Table of net spin moment per atom, density and formation energy: crystals of space group P-3m1

This table holds net spin moment per atom, density and formation energy of 8 crystals of space group P-3m1. Each value is an LDA result from CP2K 2026.2.

| crystal | net moment per atom (μB) | density (g/cm³) | formation energy (eV/atom) |
|---|---|---|---|
| VTeSe | 0.257 | 6.6 | −0.508 |
| CrTe2 | 0.798 | 7.0 | −0.124 |
| FeTe2 | 0.420 | 7.7 | −0.023 |
| Al2Co | 0.132 | 4.9 | −0.225 |
| MgMnTe2 | 1.239 | 5.7 | −0.349 |
| MnZnTe2 | 1.161 | 6.9 | −0.039 |
| TiAl2PbO6 | 0.000 | 6.2 | −2.665 |
| V2Ge2Te5 | 0.460 | 6.7 | −0.078 |

−0.023 eV/atom for FeTe2 is the highest formation energy listed. The lowest is −2.665 eV/atom, for TiAl2PbO6. Mostly, the formation energy is higher in crystals whose density is higher. VTeSe and Al2Co go against this. VTeSe has the higher density (6.6 g/cm³ against 4.9 g/cm³), yet its formation energy is lower: −0.508 eV/atom against −0.225 eV/atom.